# On the volume per atom and density of crystals that contain calcium

Calculations with MACE-MPA-0 in MACE yield the volume per atom and density for 10 crystals that contain calcium. These values make up the table. The mean atomic mass is not a result of the calculations. It follows directly from the formula.

| crystal | structure | mean atomic mass (u) | volume per atom (Å³) | density (g/cm³) |
|---|---|---|---|---|
| Ca6SiSnO2 | P4/mmm | 41.9 | 22.4 | 3.105 |
| CaO | rock salt | 28.0 | 14.1 | 3.301 |
| Ca2LaPC | P4mm | 52.4 | 24.7 | 3.525 |
| Sr3CaAs2H2 | Fmmm | 56.8 | 25.2 | 3.746 |
| Ca3BiPO7 | I4mm | 39.3 | 14.5 | 4.507 |
| CaZn3O4 | Pm | 37.5 | 13.7 | 4.560 |
| BaCaTi2O6 | P4mm | 36.9 | 12.9 | 4.755 |
| CaPd2Si2 | I4/mmm | 61.8 | 17.7 | 5.795 |
| Ca3Ag8 | Im-3m | 89.4 | 23.2 | 6.406 |
| CaBiO3 | P2_1/c | 59.4 | 14.9 | 6.643 |

Among these crystals, Sr3CaAs2H2 reaches the largest volume per atom. The crystal with the smallest volume per atom is BaCaTi2O6. The volume per atom and the mean atomic mass mostly rise together in this table. The tendency does not hold for Ca2LaPC and CaPd2Si2. Although the volume per atom is larger for Ca2LaPC, at 24.7 Å³ compared with 17.7 Å³, its mean atomic mass of 52.4 u is lower than the 61.8 u of CaPd2Si2. A mean volume per atom of 15.4 Å³ holds for the 6 crystals that contain oxygen. The rest have a mean of 22.7 Å³.